**Results for crystals with the Heusler structure: Debye temperature, density of states near the Fermi level and maximum zone-centre phonon frequency without LO shift**

For 9 crystals with the Heusler structure, the table gives the Debye temperature, density of states near the Fermi level and maximum zone-centre phonon frequency without LO shift. The values come from calculations with PBEsol, carried out in the unnamed plane-wave code.

| crystal | elastic Debye temperature (K) | DOS within 0.2 eV of the Fermi level (states/eV per atom) | max. phonon at Γ, no LO shift (cm⁻¹) |
|---|---|---|---|
| VAlFe2 | 678 | 0.109 | 389 |
| MnGaCo2 | 485 | 0.544 | 270 |
| Al2NiCu | 482 | 0.228 | 318 |
| Ru2SiGe | 456 | 0.157 | 277 |
| TiMnRh2 | 415 | 0.337 | 240 |
| Al2CoAg | 368 | 0.559 | 291 |
| PtWGe2 | 313 | 0.265 | 194 |
| RuWGe2 | 270 | 1.112 | 211 |
| FeCo2Pb | 242 | 1.358 | 203 |

The density of states near the Fermi level is highest for FeCo2Pb (1.358 states/eV per atom). It is lowest for VAlFe2 (0.109 states/eV per atom). Crystals with a higher density of states near the Fermi level tend to have a lower Debye temperature. One exception is MnGaCo2. Its density of states near the Fermi level of 0.544 states/eV per atom exceeds the 0.157 states/eV per atom of Ru2SiGe, but its Debye temperature (485 K) is higher than that of Ru2SiGe (456 K).